# Formation energy, minimum direct gap and density of crystals of three elements

This page collects 11 crystals of three elements together with their formation energy, minimum direct gap and density, which we calculated with r2SCAN using the unnamed plane-wave code. Note on the columns: the mean atomic mass follows from the formula alone and does not depend on the calculations.

| crystal | structure | formation energy (eV/atom) | mean atomic mass (u) | minimum direct gap (eV) | density (g/cm³) |
|---|---|---|---|---|---|
| YBiO4 | C2/c | -2.209 | 60.3 | 1.336 | 7.593 |
| ZrHfO4 | P-42_1m | -3.723 | 55.6 | 4.341 | 7.265 |
| In5BN6 | P31m | -0.123 | 55.7 | 0.423 | 6.881 |
| Ca2TaN3 | C2/m | -1.452 | 50.5 | 1.746 | 6.530 |
| ScInN2 | Pmmn | -1.031 | 46.9 | 2.390 | 6.495 |
| HfSiSe4 | I4_1/amd | -0.843 | 87.1 | 1.310 | 5.886 |
| GaCuO2 | Pna2_1 | -1.339 | 41.3 | 0.301 | 5.830 |
| GaB2As3 | P3m1 | -0.027 | 52.7 | 0.798 | 5.290 |
| AlGa2N3 | P6_3mc | -0.974 | 34.7 | 2.996 | 5.219 |
| LiSbO3 | R-3 | -1.824 | 35.3 | 4.014 | 5.184 |
| Ca2Ge3O8 | C2/m | -2.364 | 32.8 | 4.234 | 4.676 |

- On the whole, the density follows the mean atomic mass: where the mean atomic mass is higher, the density tends to be higher too.
- HfSiSe4 and ZrHfO4 break the pattern: HfSiSe4 has the higher mean atomic mass of the two (87.1 u versus 55.6 u), and still its density (5.886 g/cm³) is lower than that of ZrHfO4 (7.265 g/cm³).
- Because density is the mean atomic mass over the volume per atom, the roomier packing of HfSiSe4 (24.565 Å³ per atom, against 12.712 Å³ for ZrHfO4) accounts for its lower density, even though its atoms are heavier.
- Splitting the table helps here: the 3 crystals that contain gallium reach a mean density of 5.446 g/cm³, and the remaining ones 6.314 g/cm³.
- The density ranges from 4.676 g/cm³ for Ca2Ge3O8 up to 7.593 g/cm³ for YBiO4.